Density, shear modulus and minimum direct gap for a set of crystals that contain indium

This section reports density, shear modulus and minimum direct gap of 6 crystals that contain indium, computed with WC in GPAW 26.7.0.

\begin{tabular}{lrrrr}
\hline
crystal & structure & density (g/cm³) & shear modulus (GPa) & minimum direct gap (eV) \\
\hline
InP & zinc blende & 4.8 & 32.44 & 0.54 \\
InP & wurtzite & 4.8 & 31.99 & 0.62 \\
InAlSb2 & P-4m2 & 5.1 & 24.74 & 0.53 \\
TiInAu & half-Heusler & 9.8 & 45.65 & 0.76 \\
AlInAs2 & P-4m2 & 4.8 & 32.32 & 0.63 \\
HfInAu & half-Heusler & 12.4 & 57.28 & 0.76 \\
\hline
\end{tabular}

A larger minimum direct gap mostly goes with a higher shear modulus in this set. A counterexample is InP (wurtzite) against InP (zinc blende): its minimum direct gap is larger (0.62 eV against 0.54 eV), but its shear modulus of 31.99 GPa is lower than the 32.44 GPa of InP (zinc blende). HfInAu has the highest shear modulus in this set (57.28 GPa). The lowest value is that of InAlSb2 (24.74 GPa).